Each row is one of 13 crystals of space group P2_1, with its calculated formation energy and mean nearest-neighbour distance. The method was PBE, and the program was VASP 6.6.1.

| crystal | formation energy (eV/atom) | mean nearest-neighbour distance (Å) |
|---|---|---|
| ZrHfO4 | -3.514 | 2.0882 |
| HfVO4 | -2.888 | 1.9243 |
| ZrHfTi2N2 | -1.248 | 2.1467 |
| TiGeAs2O | -0.704 | 2.0715 |
| CoNiSi2 | -0.524 | 2.3384 |
| CoPtSi2 | -0.427 | 2.3653 |
| CoPdSi2 | -0.411 | 2.3998 |
| Pd2SiGe | -0.366 | 2.5040 |
| NaBiP2Se6 | -0.359 | 2.3602 |
| Ir2SiGe | -0.343 | 2.5143 |
| PdRuGe2 | -0.307 | 2.5127 |
| NiRuGe2 | -0.265 | 2.4475 |
| FeMoGe2 | -0.055 | 2.4569 |

The formation energy ranges from -3.514 eV/atom for ZrHfO4 to -0.055 eV/atom for FeMoGe2. Where the formation energy is higher, the mean nearest-neighbour distance is mostly larger too. FeMoGe2 and Ir2SiGe go against this. FeMoGe2 has the higher formation energy (-0.055 eV/atom against -0.343 eV/atom) but the smaller mean nearest-neighbour distance (2.4569 Å against 2.5143 Å). The crystals that contain hafnium, 3 of them, have a mean formation energy of -2.550 eV/atom. For those that do not, it is -0.376 eV/atom. For CoNiSi2 -0.524 eV/atom, CoPdSi2 -0.411 eV/atom, CoPtSi2 -0.427 eV/atom, the formation energy shows no steady trend down the group.